### Computed Fermi velocity and density of states near the Fermi level, crystals of space group P4/mmm that contain nitrogen

Entries: 6 crystals of space group P4/mmm that contain nitrogen. Columns: Fermi velocity and density of states near the Fermi level, as calculated with PBEsol in CP2K. Before these runs, all structures were relaxed using PBE. The mean atomic mass is not a calculated result. It follows from the formula.

```
crystal,mean Fermi velocity (×10⁵ m/s),DOS within 0.2 eV of the Fermi level (states/eV per atom),mean atomic mass (u)
VWN2,4.392,0.729,66
WMoN2,5.374,0.747,77
ZrWN2,6.278,0.545,76
HfWN2,6.303,0.532,98
TiWN2,6.511,0.547,65
TiNbN2,7.877,0.463,42
```

WMoN2 has the highest density of states near the Fermi level (0.747 states/eV per atom), TiNbN2 the lowest (0.463 states/eV per atom). In most cases a higher Fermi velocity comes with a lower density of states near the Fermi level. The comparison between WMoN2 and VWN2 breaks the pattern. The Fermi velocity is 5.374 ×10⁵ m/s for WMoN2 and 4.392 ×10⁵ m/s for VWN2, but the density of states near the Fermi level of WMoN2, 0.747 states/eV per atom, is higher than the 0.729 states/eV per atom found for VWN2. Along TiWN2 0.547 states/eV per atom, ZrWN2 0.545 states/eV per atom, HfWN2 0.532 states/eV per atom, one element moves down its group and the density of states near the Fermi level falls at each step.